# Worked example: maximum zone-centre phonon frequency without LO shift, density, transverse speed of sound and elastic constant C33 for crystals of space group P6_3/mmc

We consider 11 crystals of space group P6_3/mmc. For each of them, maximum zone-centre phonon frequency without LO shift, density, transverse speed of sound and elastic constant C33 were calculated with PET-MAD-S 1.6, using UPET.

```
crystal   max. phonon at Γ, no LO shift (cm⁻¹)  density (g/cm³)  transverse speed of sound (km/s)  C33 (GPa)
InCuO2                                   712.9            6.400                              2.40     332.32
Ti2Al3C4                                 903.4            3.846                              6.14     305.10
HfTiSi                                   322.7            8.442                              2.90     213.10
Si                                       508.6            2.309                              4.91     197.33
MgHfSi                                   389.9            7.288                              2.95     195.11
CaCuN                                    288.5            4.865                              3.23     173.56
NaAgAs                                   233.8            5.972                              1.93      48.29
NaCuAs                                   269.7            4.352                              1.99      44.51
NaIn2                                    168.0            5.343                              1.92      39.38
NaAuSe                                   161.5            7.189                              1.29      36.56
NaAuAs                                   202.9            6.907                              1.39      34.13
```

Look at the column for the elastic constant C33. Its largest entry, 332.32 GPa, is that of InCuO2. Its smallest entry, 34.13 GPa, is that of NaAuAs. There is a general trend between the elastic constant C33 and the maximum zone-centre phonon frequency without LO shift. It is not strict, but a higher elastic constant C33 mostly means a higher maximum zone-centre phonon frequency without LO shift. An example against the trend is InCuO2 compared with Ti2Al3C4. With 332.32 GPa against 305.10 GPa, InCuO2 has the higher elastic constant C33. Its maximum zone-centre phonon frequency without LO shift, however, is lower: 712.9 cm⁻¹ against 903.4 cm⁻¹.